# Densities of states near the Fermi level of crystals that contain niobium

This memo covers 12 crystals that contain niobium. Their densities of states near the Fermi level come from PBE+SOC calculations run in VASP and are given in the table that follows. Before these calculations, all structures had been relaxed with PBE. The mean atomic mass is listed for reference only. It is taken from the formula and was not calculated. Keep in mind that these calculations say nothing about whether every crystal listed can actually be made. Some are known only on paper.

```
crystal            mean atomic mass (u)  DOS within 0.2 eV of the Fermi level (states/eV per atom)
NbGe2Sn (P3m1)                    89.22                                                      0.729
NbSiC2 (P-4m2)                    36.25                                                      0.656
NbSnPbC (P3m1)                   107.71                                                      0.621
TaNbN (P4/nmm)                    95.95                                                      0.575
HfNbCo4Si4 (Cmmm)                 61.95                                                      0.506
NbSiC2 (R3m)                      36.25                                                      0.467
NbW2 (Fmmm)                      153.53                                                      0.450
NbMo2Ge6 (C222)                   80.07                                                      0.402
Ta2NbGe6 (C222)                   98.95                                                      0.394
NbC (rock salt)                   52.46                                                      0.368
HfNbCN (P3m1)                     74.35                                                      0.172
NbN (P-62m)                       53.46                                                      0.150
```

Of the crystals listed, NbGe2Sn has the highest density of states near the Fermi level (0.729 states/eV per atom) and NbN has the lowest density of states near the Fermi level (0.150 states/eV per atom). In this table, density of states near the Fermi level and mean atomic mass show no clear relation to each other. The 3 crystals that contain nitrogen have a mean density of states near the Fermi level of 0.299 states/eV per atom. The others average 0.510 states/eV per atom.